The table below lists the volume per atom, net spin moment per atom and formation energy of 17 crystals that contain nickel, calculated with PBE in VASP.

| crystal | volume per atom (Å³) | net moment per atom (μB) | formation energy (eV/atom) |
|---|---|---|---|
| Ba2CoNiO5 (P4/mmm) | 13.65 | 0.486 | −1.691 |
| Li3AlNi3O8 (R-3m) | 9.06 | 0.133 | −1.543 |
| Lu2Ni3Si5 (Ibam) | 14.63 | 0.000 | −0.756 |
| Ca5Ni2Sb6 (Pbam) | 28.20 | 0.000 | −0.635 |
| YNiGe3 (Cmmm) | 18.25 | 0.000 | −0.580 |
| Y3Al2Ni6 (Im-3m) | 16.07 | 0.000 | −0.562 |
| Ca2Mn3Ni9As7 (P-6) | 14.25 | 0.451 | −0.493 |
| VNiPt2 (P2_1/m) | 13.82 | 0.002 | −0.387 |
| MnCr3Ni2B4 (Cmcm) | 8.81 | 0.103 | −0.369 |
| Y6FeCo2Ni15 (R3m) | 14.45 | 0.278 | −0.333 |
| Mn2ZnAl4Ni (Pmmm) | 13.35 | 0.558 | −0.280 |
| NiAsP3 (P-1) | 16.77 | 0.000 | −0.160 |
| Li2InNi (P-43m) | 15.35 | 0.000 | −0.148 |
| In2Ni5As (Pbam) | 13.75 | 0.000 | −0.101 |
| Mg17Zn11Ni (Cm) | 18.44 | 0.000 | −0.087 |
| Ni3Cu7Sn3 (P6_3) | 13.85 | 0.000 | −0.057 |
| Fe2Co3Ni3 (Pmmm) | 11.06 | 1.512 | −0.046 |

On the whole, the net spin moment per atom falls as the volume per atom rises: where the volume per atom is larger, the net spin moment per atom is mostly smaller. One exception is Ba2CoNiO5, whose volume per atom of 13.65 Å³ is larger than the 8.81 Å³ of MnCr3Ni2B4, whilst its net spin moment per atom, 0.486 μB, is larger than 0.103 μB. The largest volume per atom in the table belongs to Ca5Ni2Sb6 and the smallest volume per atom to MnCr3Ni2B4.